## The maximum shift of a host atom, outward shift of the neighbours and gap between filled and empty levels of sulfur vacancies

I ran PBEsol calculations in VASP for 7 sulfur vacancies, and the table below gives the maximum shift of a host atom, outward shift of the neighbours and gap between filled and empty levels that came out of them.

\begin{tabular}{lrrrrr}
\hline
crystal & crystal structure & defect & max. shift of a host atom (Å) & mean outward shift of neighbours (Å) & gap between filled and empty levels (eV) \\
\hline
ZrHfS4 & – & S vacancy (next to 2 Hf and 1 Zr), sheet, cell of 35 atoms & 0.39 & 0.4 & 0.0 \\
Zr2Sn2Se3S5 & Cm & S vacancy (site 3 of 3), cell of 23 atoms & 0.53 & 0.2 & 0.0 \\
LiSbS2 & I4\_1/amd & S vacancy, cell of 31 atoms & 0.42 & 0.0 & 0.3 \\
SnPb3S4 & Cmmm & S vacancy (next to 4 Pb and 2 Sn), cell of 31 atoms & 0.22 & -0.1 & 0.0 \\
Zn3SeS2 & P3m1 & S vacancy (site 1 of 4), cell of 35 atoms & 0.52 & -0.2 & 1.5 \\
ZnS & P6\_3mc & S vacancy (site 1 of 3), cell of 35 atoms & 0.54 & -0.3 & 2.0 \\
Zn2CdHgS4 & P3m1 & S vacancy (next to 3 Hg and 1 Zn), +2.4\% biaxial strain in the (0001) plane, cell of 31 atoms & 0.57 & -0.3 & 0.9 \\
\hline
\end{tabular}

Among the crystals that contain zinc, of which there are 3, the mean gap between filled and empty levels comes to 1.5 eV. The other crystals have a mean of 0.1 eV. The outward shift of the neighbours and the gap between filled and empty levels broadly run against each other here, so that a larger outward shift of the neighbours usually comes with a smaller gap between filled and empty levels. An example that does not follow the pattern is the S vacancy in LiSbS2, whose outward shift of the neighbours of 0.0 Å exceeds the -0.1 Å of the S vacancy in SnPb3S4, while the gap between filled and empty levels of the S vacancy in LiSbS2 (0.3 eV) is larger than that of the S vacancy in SnPb3S4 (0.0 eV).